### Films with (010) faces: computed electron affinity, band gap and ionisation energy

Calculations with PBE, carried out in GPAW, give the electron affinity, band gap and ionisation energy of the 12 films with (010) faces listed below. Prior to the calculations reported here, each structure was relaxed with PBEsol.

\begin{tabular}{lrrrrr}
\hline
crystal & crystal structure & film & electron affinity (eV) & band gap (eV) & ionisation energy (eV) \\
\hline
PbF2(010) & Pnma & 7.7 Å & 2.0 & 4.36 & 6.345 \\
Li2AgCl3(010) & Immm & 7.9 Å & 2.5 & 3.00 & 5.539 \\
BaH2(010) & Pnma & 4.1 Å & 1.4 & 2.72 & 4.142 \\
Na2Zn2S3(010) & P2\_1/c & 3.5 Å & 2.2 & 2.57 & 4.735 \\
SrSnO2(010) & P2\_1/m & 8.9 Å & 1.9 & 2.00 & 3.902 \\
TiSnO4(010) & Cmmm & 13.3 Å & 5.4 & 1.93 & 7.293 \\
ZnSiS3(010) & Cc & 11.1 Å & 4.1 & 1.74 & 5.850 \\
In4SbAsP2(010) & Cm & 4.3 Å & 3.4 & 1.65 & 5.020 \\
Al3SbAsP(010) & Cm & 8.2 Å & 4.1 & 1.06 & 5.173 \\
AlInAsP(010) & Pm & 18.4 Å & 4.1 & 0.99 & 5.095 \\
GaIn2AsP2(010) & Imm2 & 12.3 Å & 4.0 & 0.97 & 4.971 \\
Cd2SnO4(010) & – & 10 Å, Cd at the surface & 5.2 & 0.67 & 5.875 \\
\hline
\end{tabular}

On the whole, a larger electron affinity goes with a smaller band gap in this table. Against this trend, TiSnO4(010) has a larger electron affinity than GaIn2AsP2(010) (5.4 eV and 4.0 eV), but a band gap that is larger, 1.93 eV as opposed to 0.97 eV. At one end of the range lies PbF2(010), with a band gap of 4.36 eV. At the other lies Cd2SnO4(010), with 0.67 eV.